Overview of lattice parameter c and volume per atom for crystals of the NiAs type

For 7 crystals of the NiAs type we calculated the lattice parameter c and volume per atom with MACE-MPA-0 in MACE, and the results are in the table below. Keep in mind that the mean atomic mass is worked out from the formula alone.

| crystal | mean atomic mass (u) | c (Å) | volume per atom (Å³) |
|---|---|---|---|
| InBi | 162 | 7.62 | 31.79 |
| TmSb | 145 | 7.41 | 29.65 |
| BaO | 77 | 6.69 | 21.63 |
| PtGe | 134 | 5.43 | 17.52 |
| WC | 98 | 5.76 | 10.43 |
| ZnAu | 131 | 5.63 | 19.04 |
| NbRh | 98 | 5.38 | 18.19 |

The largest lattice parameter c in the table belongs to InBi (7.62 Å), the smallest lattice parameter c to NbRh (5.38 Å). There is a rough trend that the lattice parameter c is larger where the volume per atom is larger. The trend breaks for NbRh and WC. NbRh has a volume per atom of 18.19 Å³ and WC one of 10.43 Å³, yet the lattice parameter c is 5.38 Å for NbRh and 5.76 Å for WC, so smaller for NbRh.